Below are 11 films with (11-20) faces with their electron affinity, ionisation energy and minimum direct gap, as calculated using GPAW with HSE06@PBE. Prior to the calculations, each structure was relaxed with PBEsol.

| crystal | crystal structure | film | electron affinity (eV) | ionisation energy (eV) | minimum direct gap (eV) |
|---|---|---|---|---|---|
| MgSiN2(11-20) | P3m1 | 7.7 Å | 2.642 | 5.68 | 3.04 |
| Al2CS(11-20) | P3m1 | 6.9 Å | 3.014 | 5.45 | 2.49 |
| NaInSe2(11-20) | R-3m | 4.0 Å | 3.143 | 6.19 | 3.05 |
| MgCdSe2(11-20) | P3m1 | 6.4 Å | 3.485 | 6.50 | 3.03 |
| GaSb(11-20) | wurtzite | 8.6 Å | 3.640 | 5.02 | 1.81 |
| Cd2TeSe(11-20) | R3m | 6.7 Å | 3.696 | 5.86 | 2.17 |
| InTlS2(11-20) | R-3m | 5.8 Å | 3.711 | 5.31 | 1.60 |
| GaIn2P3(11-20) | P3m1 | 8.1 Å | 3.737 | 5.70 | 2.17 |
| AlInAsP(11-20) | R3m | 16.3 Å | 3.831 | 5.35 | 1.80 |
| GaAlAs2(11-20) | R3m | 16.0 Å | 3.943 | 5.49 | 1.84 |
| KBrF6(11-20) | R-3 | 3.8 Å | 4.163 | 9.30 | 5.16 |

Of all entries, KBrF6(11-20) has the highest ionisation energy at 9.30 eV, while GaSb(11-20) has the lowest at 5.02 eV. By and large, minimum direct gap increases along with ionisation energy across these crystals. One exception: Cd2TeSe(11-20) has the higher ionisation energy (5.86 eV against 5.68 eV for MgSiN2(11-20)), yet its minimum direct gap (2.17 eV) is smaller than that of MgSiN2(11-20) (3.04 eV).